The mean nearest-neighbour distance and ionisation energy reported here for 6 films with (0001) faces that contain oxygen are calculated values. I obtained them with PBE, as implemented in CP2K 2026.2, and list them in the table.

| crystal | crystal structure | film | mean nearest-neighbour distance (Å) | ionisation energy (eV) |
|---|---|---|---|---|
| CO2(0001) | P3_121 | 7.7 Å | 1.34 | 9.3 |
| GeO2(0001) | P3_221 | 9.5 Å | 1.76 | 8.3 |
| Al2O3(0001) | R-3c | 8.7 Å | 1.81 | 6.7 |
| Ga2O3(0001) | R-3c | 4.5 Å | 1.85 | 6.2 |
| Rh2O3(0001) | R-3c | 9.4 Å | 2.00 | 5.0 |
| La2O3(0001) | P-3m1 | 12.1 Å | 2.45 | 5.6 |

On the whole, the mean nearest-neighbour distance falls as the ionisation energy rises: where the ionisation energy is higher, the mean nearest-neighbour distance is mostly smaller. An exception is La2O3(0001): its ionisation energy of 5.6 eV is higher than that of Rh2O3(0001) (5.0 eV), but its mean nearest-neighbour distance is larger, 2.45 Å compared with 2.00 Å.